**Computed band gap, electron affinity and ionisation energy across films that contain phosphorus**

This table gives the band gap, electron affinity and ionisation energy of 11 films that contain phosphorus as calculated with PBE0@PBE in GPAW. Structural relaxation was not part of these runs. It had been done before, with PBE.

| crystal | crystal structure | film | band gap (eV) | electron affinity (eV) | ionisation energy (eV) |
|---|---|---|---|---|---|
| Ga3As2P(100) | Imm2 | 6.0 Å | 1.72 | 4.18 | 5.899 |
| AlP(110) | zinc blende | 5.8 Å | 1.76 | 4.67 | 6.422 |
| NaSrP(10-10) | P-62m | 20.0 Å | 1.87 | 1.64 | 3.515 |
| AlGaInP3(010) | Cm | 6.0 Å | 2.02 | 4.26 | 6.278 |
| BaMg2P2(11-20) | P-3m1 | 6.6 Å | 2.17 | 2.44 | 4.611 |
| Li2ZnCdP2(11-20) | R3m | 8.4 Å | 2.46 | 2.55 | 5.006 |
| Al2GaAsP2(11-20) | P3m1 | 7.9 Å | 2.59 | 3.65 | 6.244 |
| LiZnP(110) | half-Heusler | 18.3 Å | 2.61 | 2.40 | 5.010 |
| AlGa4P5(100) | Imm2 | 7.8 Å | 2.69 | 3.55 | 6.242 |
| Ga3SbAsP(010) | Cm | 4.1 Å | 2.85 | 3.09 | 5.934 |
| LiPS3(110) | C2/m | 11.3 Å | 3.98 | 3.55 | 7.532 |

Crystals with a larger electron affinity tend to have a higher ionisation energy as well. The tendency does not hold for Ga3As2P(100) compared with LiPS3(110). With 4.18 eV its electron affinity is larger than the 3.55 eV of LiPS3(110), while its ionisation energy of 5.899 eV is lower than 7.532 eV. If only the 4 crystals that contain aluminium are taken, the mean electron affinity is 4.03 eV. For the crystals that remain it is 2.84 eV. No crystal here exceeds AlP(110) in electron affinity, which reaches 4.67 eV, and none falls below NaSrP(10-10), which comes to 1.64 eV.